The table lists density of states near the Fermi level and formation energy for 11 crystals of two elements, calculated with SCAN in VASP.

```
crystal               DOS within 0.2 eV of the Fermi level (states/eV per atom)  formation energy (eV/atom)
In2Bi (antifluorite)                                                      0.715                      0.0640
NbAg (Cmmm)                                                               0.708                      0.2467
TaCu (WC type)                                                            0.594                      0.2553
NbNi3 (P6_3/mmc)                                                          0.515                     -0.2782
WAs2 (I4/mcm)                                                             0.510                      0.1803
WN (WC type)                                                              0.486                     -0.0776
TiN (rock salt)                                                           0.404                     -1.9938
GaAu3 (Cu3Au type)                                                        0.342                     -0.0284
Al3Ru2 (P-3m1)                                                            0.334                     -0.5951
Ag3Au (Fm-3m)                                                             0.262                     -0.0340
TaP (WC type)                                                             0.148                     -0.9349
```

A higher formation energy generally goes with a higher density of states near the Fermi level here, though not in every case. An exception: GaAu3 has a higher formation energy than NbNi3 (-0.0284 eV/atom against -0.2782 eV/atom), yet its density of states near the Fermi level is lower (0.342 states/eV per atom against 0.515 states/eV per atom).

Likewise, Ag3Au has a higher formation energy than TiN (-0.0340 eV/atom vs. -1.9938 eV/atom), while its density of states near the Fermi level is lower (0.262 states/eV per atom vs. 0.404 states/eV per atom). The highest formation energy belongs to TaCu, at 0.2553 eV/atom, and the lowest formation energy to TiN, at -1.9938 eV/atom.